The Debye temperature and bulk modulus shown below for 8 crystals of three elements were calculated with PBE, with every run done in the unnamed plane-wave code.

<table>
<tr><th>crystal</th><th>structure</th><th>elastic Debye temperature (K)</th><th>bulk modulus (GPa)</th></tr>
<tr><td>HfSnO4</td><td>C2/m</td><td>356</td><td>160</td></tr>
<tr><td>OsBiP</td><td>Pmn2_1</td><td>319</td><td>130</td></tr>
<tr><td>NbVW2</td><td>Cm</td><td>313</td><td>237</td></tr>
<tr><td>Lu3PbS4</td><td>Pm-3m</td><td>253</td><td>82</td></tr>
<tr><td>Y4Bi3Sb</td><td>Pm-3m</td><td>222</td><td>56</td></tr>
<tr><td>Ti6AgAu</td><td>Fm-3m</td><td>212</td><td>122</td></tr>
<tr><td>Cd6TeSe5</td><td>P3m1</td><td>171</td><td>42</td></tr>
<tr><td>K2WCl6</td><td>Fm-3m</td><td>149</td><td>12</td></tr>
</table>

Crystals with a higher Debye temperature tend to have a higher bulk modulus as well, though not without exceptions. HfSnO4 goes against the trend when set beside NbVW2. Its Debye temperature is higher, 356 K against 313 K, while its bulk modulus is lower, 160 GPa against 237 GPa. Compare OsBiP (Debye temperature 319 K, bulk modulus 130 GPa) with NbVW2 (Debye temperature 313 K, bulk modulus 237 GPa). The Debye temperature nearly agrees, while the bulk modulus does not. Of all the crystals in the table, NbVW2 has the highest bulk modulus (237 GPa) and K2WCl6 has the lowest bulk modulus (12 GPa).